Calculated band gap, mean nearest-neighbour distance and density of crystals of three elements

The table below lists the band gap, mean nearest-neighbour distance and density of 13 crystals of three elements, all of which were calculated with PBEsol+D3(BJ)-ATM in the unnamed plane-wave code.

```
crystal          structure  band gap (eV)  mean nearest-neighbour distance (Å)  density (g/cm³)
Ga3AlN4              P-43m          2.389                               1.9061             5.52
YAlO3                 Imma          4.360                               1.9440             5.49
YAlO3               I4/mcm          3.627                               1.9512             5.54
YAlO3     cubic perovskite          2.830                               1.9799             5.57
Hf3SnO8                 P2          3.864                               2.0251             9.08
ReMo3S8              P-6m2          0.000                               2.3818             6.18
TiReS4               P-6m2          0.000                               2.3834             6.00
MgSiAs2              I-42d          0.965                               2.4011             3.71
InAgSe2              I-42d          0.000                               2.5806             5.96
Zn3HgTe4             P-43m          0.779                               2.6281             6.61
GaInTe2              P-6m2          0.000                               2.6552             5.96
ZnHg3Te4             P-43m          0.000                               2.6801             7.72
CaMg2Sb2             P-3m1          0.620                               2.8804             4.15
```

Crystals with a larger band gap tend to have a smaller mean nearest-neighbour distance, although this is a general tendency and not a strict rule. Not all crystals fit this pattern, as the case of Zn3HgTe4 and ReMo3S8 shows: the band gap of Zn3HgTe4 is larger (0.779 eV against 0.000 eV), while its mean nearest-neighbour distance is larger (2.6281 Å against 2.3818 Å). The mean nearest-neighbour distance ranges from 1.9061 Å for Ga3AlN4, which has the smallest mean nearest-neighbour distance, up to 2.8804 Å for CaMg2Sb2, which has the largest mean nearest-neighbour distance.